### Crystals that contain germanium and their formation energy, mean nearest-neighbour distance and density

We calculated the formation energy, mean nearest-neighbour distance and density of 12 crystals that contain germanium with PBE, using VASP 6.6.1, and the results are collected in the table.

```
crystal         structure  formation energy (eV/atom)  mean nearest-neighbour distance (Å)  density (g/cm³)
GeC2N4              Pn-3m                       0.220                                 1.29            1.543
MnCu2GeS4          Pmn2_1                      −0.406                                 2.30            4.099
GeSiC2               P3m1                       0.070                                 1.93            4.569
SiGeSn                 Pm                       0.094                                 2.50            4.592
Zr2HfSi2GeN8           Pm                      −0.972                                 1.86            5.049
ZrTiGe2Se8           Immm                      −0.501                                 2.55            5.114
GeSn          zinc blende                       0.027                                 2.69            5.296
Zr2HfGe3O9          P-3m1                      −2.232                                 2.08            5.483
ZrTi3Si2Ge2          Pmmm                      −0.479                                 2.65            5.546
FePdSiGe             P2_1                      −0.274                                 2.37            8.137
Ta3Si4Ge2            C222                      −0.370                                 2.59            9.691
HfPtGe2            Pmn2_1                      −0.496                                 2.64           11.816
```

On the whole, crystals with a larger mean nearest-neighbour distance also have a higher density, though the pattern is not without exceptions. The tendency does not always hold. For MnCu2GeS4 the mean nearest-neighbour distance is 2.30 Å, for Zr2HfSi2GeN8 it is 1.86 Å. The density of MnCu2GeS4 is 4.099 g/cm³, which is lower than the 5.049 g/cm³ of Zr2HfSi2GeN8.

As a rule, PBE gives volumes a little larger than measurement, so the densities it gives are a little too low.